Table of density of states near the Fermi level and Fermi velocity for crystals with the wurtzite structure

6 crystals with the wurtzite structure. Columns: density of states near the Fermi level and Fermi velocity. Values calculated with PBE, run in GPAW 26.7.0. Relaxation was done separately, with r2SCAN. The mean atomic mass column comes from the formula, not from the calculations.

```
crystal,DOS within 0.2 eV of the Fermi level (states/eV per atom),mean Fermi velocity (×10⁵ m/s),mean atomic mass (u)
WAs,0.91,3.62,129
WN,0.69,3.96,99
WP,0.63,4.50,107
PtSi,0.33,9.26,112
NbN,0.29,3.10,53
WC,0.25,3.40,98
```

The highest density of states near the Fermi level belongs to WAs (0.91 states/eV per atom) and the lowest to WC (0.25 states/eV per atom). In most rows a higher density of states near the Fermi level goes with a higher mean atomic mass. Counterexample: density of states near the Fermi level of WN is higher than that of PtSi (0.69 states/eV per atom, 0.33 states/eV per atom), yet the mean atomic mass of WN is lower (99 u, 112 u).